This table contains calculated values of mean nearest-neighbour distance, formation energy and density for 10 crystals of space group P4/mmm. The calculations used LDA and were carried out in VASP.

```json
[
  {"crystal": "Ca2TiRuO6", "mean nearest-neighbour distance (Å)": 2.051, "formation energy (eV/atom)": -2.8524, "density (g/cm³)": 4.876},
  {"crystal": "ZrVSi2", "mean nearest-neighbour distance (Å)": 2.531, "formation energy (eV/atom)": -0.2495, "density (g/cm³)": 5.016},
  {"crystal": "CoPdSi4", "mean nearest-neighbour distance (Å)": 2.328, "formation energy (eV/atom)": -0.4765, "density (g/cm³)": 5.574},
  {"crystal": "W2MoO9", "mean nearest-neighbour distance (Å)": 1.891, "formation energy (eV/atom)": -2.3929, "density (g/cm³)": 6.207},
  {"crystal": "Sr2HfTiO6", "mean nearest-neighbour distance (Å)": 2.120, "formation energy (eV/atom)": -3.6606, "density (g/cm³)": 6.619},
  {"crystal": "CsCu4Se3", "mean nearest-neighbour distance (Å)": 2.534, "formation energy (eV/atom)": -0.3829, "density (g/cm³)": 6.654},
  {"crystal": "Sc2HfFe", "mean nearest-neighbour distance (Å)": 2.722, "formation energy (eV/atom)": -0.0685, "density (g/cm³)": 7.634},
  {"crystal": "NbAl5Rh4", "mean nearest-neighbour distance (Å)": 2.578, "formation energy (eV/atom)": -0.9429, "density (g/cm³)": 7.834},
  {"crystal": "NbAlCo6", "mean nearest-neighbour distance (Å)": 2.448, "formation energy (eV/atom)": -0.2651, "density (g/cm³)": 9.085},
  {"crystal": "NiAgRu2", "mean nearest-neighbour distance (Å)": 2.562, "formation energy (eV/atom)": 0.5004, "density (g/cm³)": 11.671}
]
```

The data show a tendency for a higher formation energy to go with a larger mean nearest-neighbour distance. ZrVSi2 and NbAl5Rh4 deviate from this tendency. ZrVSi2 has the higher formation energy of the two (-0.2495 eV/atom against -0.9429 eV/atom), yet its mean nearest-neighbour distance is smaller than that of NbAl5Rh4 (2.531 Å against 2.578 Å).

The largest value of formation energy is found for NiAgRu2, the smallest for Sr2HfTiO6. The two values are 0.5004 eV/atom and -3.6606 eV/atom. Splitting the table into the 3 crystals that contain oxygen and the remainder gives mean formation energies of -2.9686 eV/atom and -0.2693 eV/atom, respectively.